The table lists surface energy and mean nearest-neighbour distance for 14 films that contain chromium. I calculated every value with SevenNet-l3i5, running SevenNet 0.13.0.

| crystal | crystal structure | film | surface energy (J/m²) | mean nearest-neighbour distance (Å) |
|---|---|---|---|---|
| CrAgSe2(11-20) | R3m | 3.8 Å | 0.343 | 2.4772 |
| Cr2In(110) | I4/mmm | 6.4 Å | 1.596 | 2.4779 |
| Nb2CrCN2(001) | Immm | 4.6 Å | 1.896 | 2.0692 |
| NaCrS2(11-20) | R-3m | 5.3 Å | 0.670 | 2.4259 |
| Cr2Al(110) | I4/mmm | 10.3 Å | 2.825 | 2.4230 |
| CrCuSe2(11-20) | R3m | 3.7 Å | 0.387 | 2.3887 |
| CrNiTe2(010) | Imm2 | 17.1 Å | 0.666 | 2.6517 |
| CrCuS2(11-20) | R3m | 3.5 Å | 0.379 | 2.2576 |
| Cr2C(10-10) | P-3m1 | 7.3 Å | 2.996 | 1.9460 |
| Nb2Cr2CN(110) | P4mm | 6.4 Å | 1.997 | 2.0174 |
| CrTe(001) | rock salt | 17.2 Å | 0.328 | 2.7511 |
| CrW2MoN4(010) | Cm | 7.1 Å | 1.842 | 2.0334 |
| NbCr2WN2(100) | P4/nmm | 4.5 Å | 2.537 | 1.9542 |
| CrMoCN(11-20) | P3m1 | 5.6 Å | 1.930 | 1.9484 |

There is a tendency for a larger mean nearest-neighbour distance to come with a lower surface energy. Against this, Cr2In(110) has a larger mean nearest-neighbour distance than CrCuS2(11-20) (2.4779 Å against 2.2576 Å), while its surface energy is higher: 1.596 J/m² against 0.379 J/m². Comparing Cr2Al(110) with CrW2MoN4(010) also breaks the pattern. With 2.4230 Å, Cr2Al(110) has the larger mean nearest-neighbour distance of the two (against 2.0334 Å for CrW2MoN4(010)), while its surface energy of 2.825 J/m² is higher than the 1.842 J/m² of CrW2MoN4(010). The largest mean nearest-neighbour distance belongs to CrTe(001) (2.7511 Å), while Cr2C(10-10) has the smallest (1.9460 Å).